## Crystals of space group Cm compared by volume per atom, formation energy and density

The table lists the volume per atom, formation energy and density of 13 crystals of space group Cm, all calculated with r2SCAN in VASP.

| crystal | volume per atom (Å³) | formation energy (eV/atom) | density (g/cm³) |
|---|---|---|---|
| TaNb2CoRu8 | 14.276 | −0.143 | 12.0 |
| ZrTa3Nb2N3 | 13.738 | −1.130 | 11.6 |
| HfTiN2 | 10.632 | −1.971 | 9.9 |
| TaNb3P4 | 15.883 | −1.080 | 7.6 |
| GeSn2Pb3 | 36.246 | 0.143 | 7.1 |
| ReW3O12 | 13.787 | −2.125 | 7.0 |
| Ta2Nb4O15 | 12.873 | −2.953 | 6.0 |
| Cu2HgGeTeS3 | 21.934 | −0.298 | 5.9 |
| Al3Ga2InTe6 | 26.298 | −0.271 | 5.8 |
| MgTaVO6 | 11.674 | −2.872 | 5.6 |
| MgZn6SnO8 | 12.584 | −1.691 | 5.5 |
| AlInBSb3 | 26.968 | 0.074 | 5.3 |
| Ga3As2P | 21.863 | −0.473 | 4.9 |

Of the crystals in the table, GeSn2Pb3 has the largest volume per atom, at 36.246 Å³, while HfTiN2 has the smallest, at 10.632 Å³. Crystals with a larger volume per atom tend to have a higher formation energy as well. Ta2Nb4O15 and HfTiN2 provide a counterexample. The volume per atom of Ta2Nb4O15 is larger (12.873 Å³ against 10.632 Å³), but the formation energy of Ta2Nb4O15 is lower (−2.953 eV/atom against −1.971 eV/atom). The comparison of ReW3O12 and MgZn6SnO8 gives one more exception, because ReW3O12 has the larger volume per atom (13.787 Å³ against 12.584 Å³) and still a formation energy that is lower, namely −2.125 eV/atom for ReW3O12 compared with −1.691 eV/atom for MgZn6SnO8. The mean volume per atom is 12.729 Å³ for the 4 crystals that contain oxygen and 20.871 Å³ for those that do not.